# Density of states near the Fermi level, distance to the site's neighbours and change in volume per atom of point defects in crystals that contain palladium

The density of states near the Fermi level, distance to the site's neighbours and change in volume per atom of 11 point defects in crystals that contain palladium are given below. Each value is a calculated result. The calculations used PBEsol in VASP.

<table>
<tr><th>crystal</th><th>crystal structure</th><th>defect</th><th>DOS within 0.4 eV of the Fermi level (states/eV per atom)</th><th>mean distance to neighbours (Å)</th><th>change in volume (%)</th></tr>
<tr><td>Ti2Pd3Si2</td><td>R3m</td><td>25% Ge</td><td>0.46</td><td>2.8252</td><td>0.799</td></tr>
<tr><td>PdPtSiGe</td><td>Pm</td><td>25% Ga</td><td>0.25</td><td>2.6583</td><td>-0.622</td></tr>
<tr><td>LaInPd2</td><td>P6_3/mmc</td><td>Pb-doped, cell of 32 atoms</td><td>0.54</td><td>2.8264</td><td>0.354</td></tr>
<tr><td>PdPtSi</td><td>C2/m</td><td>In-doped, cell of 24 atoms</td><td>0.47</td><td>2.7452</td><td>2.459</td></tr>
<tr><td>BaPd2As2</td><td>P4/mmm</td><td>25% K</td><td>0.57</td><td>3.4557</td><td>-1.386</td></tr>
<tr><td>Pd2Si</td><td>I4/mmm</td><td>Pt-doped, +1.5% biaxial strain in the (001) plane, cell of 24 atoms</td><td>0.41</td><td>2.6861</td><td>0.106</td></tr>
<tr><td>Pd2SiGe</td><td>P4mm</td><td>Ga-doped, cell of 32 atoms</td><td>0.21</td><td>2.5695</td><td>-0.261</td></tr>
<tr><td>Ni3Pd3Si2Ge</td><td>P-6</td><td>16.7% In</td><td>0.33</td><td>2.5342</td><td>3.139</td></tr>
<tr><td>PdPt3Si3Ge</td><td>Pm</td><td>16.7% As, +1.5% biaxial strain in the (100) plane</td><td>0.31</td><td>2.6708</td><td>1.192</td></tr>
<tr><td>Ti3PdSi4</td><td>Pm</td><td>25% Bi</td><td>0.56</td><td>2.8994</td><td>13.572</td></tr>
<tr><td>PdPtGe</td><td>P-62m</td><td>Al-doped, cell of 27 atoms</td><td>0.27</td><td>2.6049</td><td>-0.210</td></tr>
</table>

Crystals with a larger distance to the site's neighbours mostly have a higher density of states near the Fermi level as well. This is a tendency, not a strict rule. PdPtSiGe with 25% Ga and Ni3Pd3Si2Ge with 16.7% In go against this tendency. PdPtSiGe with 25% Ga has the larger distance to the site's neighbours, 2.6583 Å against 2.5342 Å. Yet its density of states near the Fermi level is lower, 0.25 states/eV per atom against 0.33 states/eV per atom. The distance to the site's neighbours hardly differs between PdPtSiGe with 25% Ga and Pt-doped Pd2Si. It is 2.6583 Å and 2.6861 Å. The density of states near the Fermi level is clearly different, at 0.25 states/eV per atom and 0.41 states/eV per atom.